**Band gap and effective hole mass calculated for crystals that contain mercury**

For 6 crystals that contain mercury, the band gap and effective hole mass were obtained from r2SCAN calculations in the unnamed plane-wave code and are collected in the following table. The structures used here were obtained from a preceding relaxation with PBE.

```
crystal         structure  band gap (eV)  hole mass (mₑ)
Cd2HgTe2Se           Imm2            0.4             0.1
Cd3Hg2SeS4            R3m            0.4             0.2
Zn3CdHgSe5           Imm2            0.8             0.2
MgZn3Cd2Hg2Se8         Cm            0.9             0.2
MgZnCdHgSe4          Aem2            1.1             0.3
CdHgPb3Se5           Imm2            1.0             1.7
```

A mean band gap of 0.9 eV is obtained for the 3 crystals that contain zinc, and one of 0.6 eV for the remaining crystals. On the whole, crystals with a larger effective hole mass are found to have a larger band gap. This tendency does not hold for CdHgPb3Se5 and MgZnCdHgSe4. Although CdHgPb3Se5 has the larger effective hole mass of the two (1.7 mₑ against 0.3 mₑ), its band gap, 1.0 eV, is smaller than that of MgZnCdHgSe4, 1.1 eV.